We consider 11 films with (001) faces. Their band gap and ionisation energy were calculated with Quantum ESPRESSO at the PBEsol level and are listed below.

```
crystal	crystal structure	film	band gap (eV)	ionisation energy (eV)
BiVO4(001)	I4_1/a	8.7 Å	2.0	7.20
Hf3S2O4(001)	–	8 Å, S at the surface	1.7	6.69
Al4GeO8(001)	C2/m	22.7 Å	2.1	6.66
MgSiO3(001)	C2/c	9.8 Å	3.1	6.20
SnO2(001)	Pbcn	10.5 Å	0.6	7.32
CdSe2O5(001)	C2/c	7.8 Å	3.1	6.60
La2O3(001)	P-3m1	18.1 Å	3.9	5.53
PdPtTe4(001)	P2_1/c	6.6 Å	0.2	4.86
TeO2(001)	P4_32_12	5.6 Å	1.2	5.97
SrWO4(001)	I4_1/a	5.9 Å	4.5	7.08
HfGeO4(001)	P2/c	7.4 Å	2.6	5.77
```

The ionisation energy is highest for SnO2(001), at 7.32 eV, and lowest for PdPtTe4(001), at 4.86 eV. Knowing the band gap of a crystal in this table does not allow a reliable estimate of its ionisation energy.